Using MACE and MACE-MPA-0, we determined the volume per atom and minimum optical phonon frequency of 9 crystals that contain lead. The table summarizes these results. The column for mean atomic mass followed from the composition alone and did not depend on the calculations.

| crystal | volume per atom (Å³) | min. optical phonon at Γ (cm⁻¹) | mean atomic mass (u) |
|---|---|---|---|
| SiPb2O4 (I4/mmm) | 13.53 | -59 | 72.4 |
| PtRhPb4 (Cmme) | 23.67 | 25 | 187.8 |
| Sr2HfPbO6 (I4/m) | 14.52 | -100 | 65.7 |
| Ti2SiPb3O9 (P4/mmm) | 12.00 | -332 | 59.3 |
| Cd5PbSe4S2 (Cm) | 30.38 | 11 | 95.8 |
| CaZr3Pb2O9 (Amm2) | 15.10 | -57 | 58.1 |
| ZnSiPb (P6_3/mmc) | 22.25 | -59 | 100.2 |
| K2PbO3 (Cmcm) | 19.71 | -98 | 55.6 |
| BaZr2PbO6 (Pm) | 15.38 | -27 | 62.3 |

The volume per atom tended to rise with the minimum optical phonon frequency. One deviation concerned CaZr3Pb2O9 and K2PbO3. Although CaZr3Pb2O9 had the higher minimum optical phonon frequency, with -57 cm⁻¹ against -98 cm⁻¹, its volume per atom (15.10 Å³) was smaller than that of K2PbO3 (19.71 Å³). A mean minimum optical phonon frequency of -150 cm⁻¹ was found for the 3 crystals that contain silicon, and one of -41 cm⁻¹ for the rest. The highest minimum optical phonon frequency in the table was found for PtRhPb4, at 25 cm⁻¹, and the lowest for Ti2SiPb3O9, at -332 cm⁻¹.

In the phonon table, negative frequencies denoted imaginary modes, which indicated that the structure was not stable in this form. The calculations did not show that all of the crystals can be prepared. Some of them exist only on paper.